Films with (010) faces and their calculated band gap and ionisation energy

For 10 films with (010) faces, I calculated the band gap and ionisation energy with HSE06, using VASP 6.6.1. The values are collected below. The crystal structures had been relaxed with r2SCAN before these calculations.

```
crystal	crystal structure	film	band gap (eV)	ionisation energy (eV)
Sn3Te2Se(010)	C2/m	13.1 Å	0.90	4.70
Mg2TaN3(010)	C2/m	4.6 Å	0.27	4.81
In3SbP2(010)	Imm2	19.3 Å	0.99	4.94
GaIn3Sb2As2(010)	Cm	11.0 Å	1.09	5.07
AgSbSe(010)	Pnma	4.3 Å	0.81	5.30
AlGaIn2P4(010)	Cm	10.0 Å	1.79	5.80
MgGeP2(010)	Pna2_1	8.2 Å	2.15	5.98
HfTiS4(010)	Cmmm	16.8 Å	0.96	6.65
ThTi2O6(010)	C2/m	7.6 Å	4.75	7.42
V2O5(010)	Pmmn	17.5 Å	2.39	7.62
```

Of the crystals listed, ThTi2O6(010) has the largest band gap, at 4.75 eV, while Mg2TaN3(010) has the smallest, at 0.27 eV. Crystals with a higher ionisation energy tend to have a larger band gap as well, although the trend is not strict. An exception is AgSbSe(010): its ionisation energy (5.30 eV) is higher than that of In3SbP2(010) (4.94 eV), yet its band gap (0.81 eV) is smaller than that of In3SbP2(010) (0.99 eV).